The band gap and electronic permittivity given here for 6 crystals that contain hafnium come from r2SCAN calculations in the unnamed code.

```
crystal	band gap (eV)	electronic relative permittivity
ThHf2O6 (P-31m)	5.117	4.18
HfSiO4 (F-43m)	5.348	2.16
HfPtSi (half-Heusler)	1.450	14.03
HfO2 (rutile)	4.532	4.37
Lu2MgHfO6 (R3)	5.174	3.88
HfGe3O8 (P-42m)	2.477	4.50
```

Sorted by electronic permittivity, the crystals stand in exactly the reverse order of that by band gap. The electronic permittivity is highest for HfPtSi and lowest for HfSiO4, at 14.03 and 2.16.